For each of 16 point defects in crystals that contain selenium, the table gives distance to the site's neighbours and change in volume per atom. The values come from calculations with PBE+D3(BJ), carried out in GPAW.

| crystal | crystal structure | defect | mean distance to neighbours (Å) | change in volume (%) |
|---|---|---|---|---|
| Bi2TeSe | P3m1 | 5.56% Sn | 3.1477 | −0.10 |
| BiSe | P-3m1 | 16.7% Sb | 2.9160 | −1.48 |
| Ga3InSe4 | P3m1 | 25% Sb, −1% biaxial strain in the (0001) plane | 2.8963 | 3.49 |
| W2SeS3 | P3m1 | I-doped, cell of 36 atoms | 2.8012 | 1.12 |
| TiSe2 | CdI2 type | In-doped, cell of 27 atoms | 2.7019 | 3.18 |
| Ga2Tl2TeSe3 | P3m1 | Hg-doped, cell of 32 atoms | 2.6793 | −1.22 |
| In2SeS | P3m1 | Cd-doped, cell of 32 atoms | 2.6597 | −0.82 |
| TaNbSe2S2 | P3m1 | 25% Br | 2.6483 | 1.11 |
| Hf2TiSe3S3 | P3m1 | 16.7% P | 2.6131 | −1.55 |
| SnSeS | Cm | P-doped, cell of 24 atoms | 2.6034 | −3.47 |
| NbWSe4 | P-3m1 | Mo-doped, cell of 36 atoms | 2.5444 | −0.03 |
| Mo3SeS5 | Cm | 6.67% Cl | 2.4905 | −0.06 |
| NbSeS | R3m | 25% P | 2.4393 | 0.59 |
| WSeS | P-3m1 | 25% P | 2.4311 | −2.57 |
| ZnPbSeS | P3m1 | 12.5% Al | 2.3660 | 0.66 |
| Se | P3_221 | 3.7% P | 2.3236 | −1.20 |

Across the table, the change in volume per atom ranges from −3.47 % for P-doped SnSeS to 3.49 % for Ga3InSe4 with 25% Sb. A relation between distance to the site's neighbours and change in volume per atom cannot be made out from these values. NbSeS with 25% P and WSeS with 25% P have nearly the same distance to the site's neighbours (2.4393 Å and 2.4311 Å), but their change in volume per atom differs clearly: 0.59 % and −2.57 %.